### Crystals that contain niobium: formation energy, volume per atom and density

For 14 crystals that contain niobium, the following table gives the formation energy, volume per atom and density as calculated with SevenNet-l3i5 in SevenNet. Keep in mind that the mean atomic mass column is taken from the formula, not from the calculations.

```
crystal            mean atomic mass (u)  formation energy (eV/atom)  volume per atom (Å³)  density (g/cm³)
HfNbMo2 (P2/m)                      116                      -0.015                17.669           10.885
NbFe2 (P6_3/mmc)                     68                      -0.182                13.044            8.682
Ti2NbCo8W (Pmm2)                     70                      -0.261                12.304            9.492
NbAs2 (C2/m)                         81                      -0.539                18.491            7.266
Nb5P6 (P6_3/mcm)                     59                      -0.732                16.621            5.907
Nb7WCN5 (Amm2)                       65                      -0.738                12.218            8.894
Nb2CN (Pmmm)                         53                      -0.740                11.254            7.814
Nb6P5C (P2/m)                        60                      -0.765                15.741            6.368
ZrNb2N3 (C2/m)                       53                      -1.198                11.430            7.725
TiNbN2 (Pmm2)                        42                      -1.275                10.546            6.644
Ti2NbN3 (Immm)                       38                      -1.502                10.073            6.338
SrNbO3 (P4/mbm)                      46                      -2.761                13.627            5.569
ZrNbO4 (P2_12_12)                    41                      -2.807                12.628            5.438
ZrNbSi2O8 (I-4m2)                    31                      -2.813                11.068            4.605
```

The formation energy and the mean atomic mass mostly go up together in this table: a higher formation energy usually comes with a higher mean atomic mass. Not all crystals follow this pattern. The formation energy is higher for NbFe2 (-0.182 eV/atom) than for NbAs2 (-0.539 eV/atom), whereas the mean atomic mass of NbFe2 (68 u) is lower than that of NbAs2 (81 u).

The mean formation energy is -2.794 eV/atom among the 3 crystals that contain oxygen, compared with -0.722 eV/atom among the rest. No crystal here goes above the formation energy of HfNbMo2, which is -0.015 eV/atom, or below that of ZrNbSi2O8, which is -2.813 eV/atom.